Crystals that contain germanium: bulk modulus, maximum zone-centre phonon frequency without LO shift, formation energy and Young's modulus

Below are 9 crystals that contain germanium with their bulk modulus, maximum zone-centre phonon frequency without LO shift, formation energy and Young's modulus. All values are calculated: SevenNet-l3i5, run in SevenNet.

| crystal | bulk modulus (GPa) | max. phonon at Γ, no LO shift (cm⁻¹) | formation energy (eV/atom) | Young's modulus (GPa) |
|---|---|---|---|---|
| ZnCr4GeC2 (P-6m2) | 150 | 616.7 | -0.177 | 135.6 |
| NiPdGe (P6_3/mmc) | 158 | 254.9 | -0.379 | 101.1 |
| VCu2Ge (P4/mmm) | 156 | 291.0 | 0.026 | 107.7 |
| Zr2GeO6 (C222) | 69 | 941.5 | -2.614 | 40.5 |
| WMoSi3Ge (Amm2) | 214 | 455.0 | -0.325 | 243.0 |
| Ge2SnN4 (P2_1/m) | 146 | 837.8 | 0.054 | 136.3 |
| Hf3Co3SiGe2 (P-6) | 165 | 355.5 | -0.705 | 154.4 |
| VGaGe (Fdd2) | 152 | 302.4 | -0.221 | 148.8 |
| Si7GeC8 (P3m1) | 209 | 906.8 | -0.175 | 312.8 |

I find no clear relation between the Young's modulus and the formation energy in this table. Of all entries, Ge2SnN4 has the highest formation energy (0.054 eV/atom) and Zr2GeO6 the lowest (-2.614 eV/atom). Not all of these crystals are known to be makeable. Some are only hypothetical, and calculations like these do not settle the question.